Volume per atom and density of crystals of space group Pmc2_1

For 12 crystals of space group Pmc2_1 we calculated the volume per atom and density with LAK, using VASP 6.6.1. The results are collected in the table below. The mean atomic mass in the table is not a calculated result. It follows directly from the formula.

```
crystal   volume per atom (Å³)  density (g/cm³)  mean atomic mass (u)
AuPTeI                   31.49            6.360                   121
AlSbN2                   16.79            4.369                    44
TiPtSiGe                 16.48            8.660                    86
PdPtSi2                  15.37            9.659                    89
NiIrGe2                  15.02           10.947                    99
PdIrSi2                  14.88            9.900                    89
ZnSnN2                   13.91            6.329                    53
NiPdSi2                  13.74            6.687                    55
CoPdSi2                  13.38            6.875                    55
InAlN2                   13.06            5.398                    42
GaBPN                    12.10            4.306                    31
AlBPN                    11.68            2.943                    21
```

The largest volume per atom in the table belongs to AuPTeI, and the smallest volume per atom belongs to AlBPN. The table shows a positive tendency between mean atomic mass and volume per atom. A higher mean atomic mass mostly comes with a larger volume per atom. PdIrSi2 and AlSbN2 go against this tendency. The mean atomic mass of PdIrSi2 (89 u) is higher than that of AlSbN2 (44 u), yet its volume per atom (14.88 Å³) is smaller than the volume per atom of AlSbN2 (16.79 Å³).